What follows is a table of net spin moment per atom, formation energy and volume per atom for 7 crystals that contain vanadium, computed with SIESTA 5.4.2 at the WC level. No calculation is needed for the mean atomic mass, which is obtained from the composition given by the formula.

```
crystal   structure  mean atomic mass (u)  net moment per atom (μB)  formation energy (eV/atom)  volume per atom (Å³)
Hf3VO8         C2/m                 59.53                      0.08                      -3.384                11.728
Zr2HfVS8       C222                 55.70                      0.08                      -1.331                21.386
TiVO4          Pnc2                 27.13                      0.17                      -2.861                 9.879
Nb3VO8         C2/m                 38.14                      0.24                      -2.742                11.338
TiNbV2O8         Pm                 30.89                      0.24                      -2.773                10.492
V2CuSe4      spinel                 68.76                      0.44                      -0.561                19.983
VPt       CsCl type                123.01                      1.02                      -0.245                14.810
```

The 4 crystals that contain oxygen have a mean net spin moment per atom of 0.18 μB, compared with 0.51 μB for the rest. The net spin moments per atom and formation energies in the table broadly rise together, so that a crystal with a larger net spin moment per atom usually also has a higher formation energy. One departure from this trend is TiNbV2O8: its net spin moment per atom of 0.24 μB is larger than that of Zr2HfVS8 (0.08 μB), yet its formation energy, -2.773 eV/atom, is lower than the -1.331 eV/atom of Zr2HfVS8.